The table lists 9 crystals that contain scandium with their density and elastic constant C44. All values were calculated with MACE-MPA-0 in MACE.

| crystal | density (g/cm³) | C44 (GPa) |
|---|---|---|
| Sc2PdSnO6 (P-6m2) | 5.3 | 55.11 |
| Li2ScTaCo4 (R-3m) | 7.6 | 45.56 |
| LuYSc2O6 (R3) | 5.7 | 76.84 |
| YScIn2O6 (R3) | 5.7 | 61.25 |
| YSc2GaN4 (P4/mmm) | 5.2 | 103.90 |
| Sc3BBi (Pm-3m) | 5.7 | 48.34 |
| LaScB2O6 (R-3) | 4.2 | 42.02 |
| Sc2GaIn2N5 (R3m) | 6.5 | 83.64 |
| Sc2GaN3 (P-3m1) | 5.1 | 99.36 |

Of all entries, Li2ScTaCo4 has the highest density (7.6 g/cm³). At the other end stands LaScB2O6, with 4.2 g/cm³. For these crystals, the elastic constant C44 and the density appear to be unrelated.

The results say nothing about whether every crystal here can be made. Several may exist only on paper.